# Mean nearest-neighbour distance and density of states near the Fermi level for a set of films with (0001) faces

This table holds calculated mean nearest-neighbour distance and density of states near the Fermi level for 13 films with (0001) faces. The calculations were done in Quantum ESPRESSO 7.5 at the PBEsol level.

| crystal | crystal structure | film | mean nearest-neighbour distance (Å) | DOS within 0.2 eV of the Fermi level (states/eV per atom) |
|---|---|---|---|---|
| PtIr3(0001) | P6_3/mmc | 4.5 Å | 2.65 | 1.32 |
| V3S4(0001) | P6_3/m | 6.4 Å | 2.23 | 0.76 |
| VAlO3(0001) | R-3 | 13.6 Å | 1.87 | 0.69 |
| NbW2Mo4(0001) | – | 13 Å, Nb at the surface | 2.63 | 0.86 |
| InCu3O2(0001) | R-3m | 9.7 Å | 1.92 | 0.06 |
| Ti3In(0001) | – | 7 Å, In at the surface | 2.85 | 2.21 |
| Sb(0001) | R-3m | 14.7 Å | 2.92 | 0.12 |
| Pb(0001) | – | 12 Å, Pb at the surface | 3.38 | 0.52 |
| Fe2Ni(0001) | CdI2 type | 7.2 Å | 2.35 | 1.19 |
| Ru(0001) | – | 8 Å, Ru at the surface | 2.57 | 1.19 |
| Cu(0001) | – | 14 Å, Cu at the surface | 2.51 | 0.33 |
| WPb2(0001) | P6_222 | 5.0 Å | 2.79 | 0.98 |
| Ti(0001) | – | 9 Å, Ti at the surface | 2.71 | 1.67 |

For this set of crystals, the density of states near the Fermi level and the mean nearest-neighbour distance appear to vary independently of each other. No crystal in the table exceeds the density of states near the Fermi level of Ti3In(0001), which is 2.21 states/eV per atom, and none falls below that of InCu3O2(0001), which is 0.06 states/eV per atom.